# Calculated effective electron mass and band gap of crystals that contain arsenic

For each of 8 crystals that contain arsenic, the table gives the effective electron mass and band gap as calculated with MS2 in VASP 6.6.1. Before the calculations reported here, each structure was relaxed using PBE.

| crystal | structure | electron mass (mₑ) | band gap (eV) |
|---|---|---|---|
| AlGaIn2As2P2 | P1 | 0.08 | 0.794 |
| Hg2As3I | C2/c | 0.15 | 0.799 |
| Al5As4P | R3m | 0.33 | 1.784 |
| CaLiAs | P-62m | 0.32 | 1.627 |
| Ba2As2O5 | P2_1/c | 1.06 | 3.311 |
| In3AsP2 | C222_1 | 0.04 | 0.509 |
| In3AsP2 | Imm2 | 0.04 | 0.476 |
| AlInAsP | Pm | 0.11 | 1.233 |

Extremes of band gap: maximum 3.311 eV (Ba2As2O5), minimum 0.476 eV (In3AsP2 (Imm2)). The table shows a broad positive relation between effective electron mass and band gap: a larger effective electron mass usually accompanies a larger band gap.

Counter to this, Hg2As3I combines a larger effective electron mass than AlInAsP (0.15 mₑ against 0.11 mₑ) with a smaller band gap (0.799 eV against 1.233 eV). Crystals that contain indium (4 in the table) average 0.753 eV in band gap, against 1.880 eV for the others.